# Computed values for point defects in crystals that contain sulfur: maximum shift of a host atom, defect formation energy and outward shift of the neighbours

The table lists the maximum shift of a host atom, defect formation energy and outward shift of the neighbours of 14 point defects in crystals that contain sulfur. The values were calculated with PET-MAD-S 1.6+D3(BJ) in UPET 0.3.1.

```
crystal,crystal structure,defect,max. shift of a host atom (Å),defect formation energy (eV),mean outward shift of neighbours (Å)
W2Se3S,P-6m2,"Se-on-S antisite, cell of 36 atoms",0.05,0.51,0.05
TiS3,P2_1/m,"Ti vacancy, cell of 31 atoms",0.22,7.18,0.00
WTeS,P-3m1,"Te vacancy, −2.25% biaxial strain in the (0001) plane, cell of 23 atoms",0.05,1.53,-0.04
Mg2ZrTiS6,R3,"Mg-on-Zr antisite, cell of 40 atoms",0.15,3.64,0.01
WSeS,P-6m2,"Se-on-S antisite, cell of 24 atoms",0.03,0.53,0.03
W2TeS3,P3m1,"W vacancy (next to 3 S and 3 Te), cell of 23 atoms",0.21,2.62,-0.02
GaCuSeS,I2_12_12_1,"Se vacancy, cell of 31 atoms",0.58,2.79,0.00
MgSc2S4,spinel,"S vacancy, cell of 27 atoms",0.41,4.95,-0.05
GeS2,I-42d,"Ge vacancy, cell of 29 atoms",0.95,2.97,-0.60
TiSn2Se3S3,P3m1,"Se-on-S antisite (site 2 of 3), cell of 36 atoms",0.03,0.26,0.02
GeSnSe3S,P3m1,"Se-on-Sn antisite, cell of 24 atoms",0.02,1.68,-0.01
MoSeS,P-6m2,"Se-on-Mo antisite (next to 6 S), cell of 24 atoms",0.14,5.88,0.11
WMoS4,P-6m2,"W-on-Mo antisite, cell of 24 atoms",0.01,0.18,0.00
Al2SeS,P-6m2,"S vacancy, cell of 31 atoms",0.22,4.39,-0.22
```

Most crystals with a larger maximum shift of a host atom also show a higher defect formation energy. The Se vacancy in GaCuSeS goes against this tendency when set beside the Se-on-Mo antisite in MoSeS. Its maximum shift of a host atom is larger (0.58 Å against 0.14 Å). Its defect formation energy is lower (2.79 eV against 5.88 eV).

The Ge vacancy in GeS2 has the largest maximum shift of a host atom in the table (0.95 Å). The smallest belongs to the W-on-Mo antisite in WMoS4 (0.01 Å). The 5 crystals that contain tungsten have a mean maximum shift of a host atom of 0.07 Å. The others have a mean of 0.30 Å. The defect energies assume neutral defects. Atoms are exchanged with the pure elements.